### Computed band gaps of selected crystals with the zinc-blende structure

For 8 crystals with the zinc-blende structure, the band gaps were computed with G0W0@PBEsol, using VASP. The results are given in the table. Structural relaxation was done beforehand with r2SCAN. The mean atomic mass in the table is not a result of the calculations. It follows directly from the formula.

```
crystal  mean atomic mass (u)  band gap (eV)
AlN                     20.49          4.780
MgSe                    51.64          4.054
GaN                     41.87          2.916
AlP                     28.98          2.322
GeC                     42.32          2.315
ZnTe                    96.49          2.142
CdS                     72.23          1.823
GaAs                    72.32          1.294
```

Looking at the band gap column, the largest value is 4.780 eV for AlN and the smallest is 1.294 eV for GaAs. Crystals with a higher mean atomic mass mostly have a smaller band gap, though this is a tendency and not a strict rule. The trend does not hold for MgSe and AlP. The mean atomic mass is 51.64 u for MgSe and 28.98 u for AlP, while the band gap is 4.054 eV and 2.322 eV respectively, so the band gap of MgSe is larger.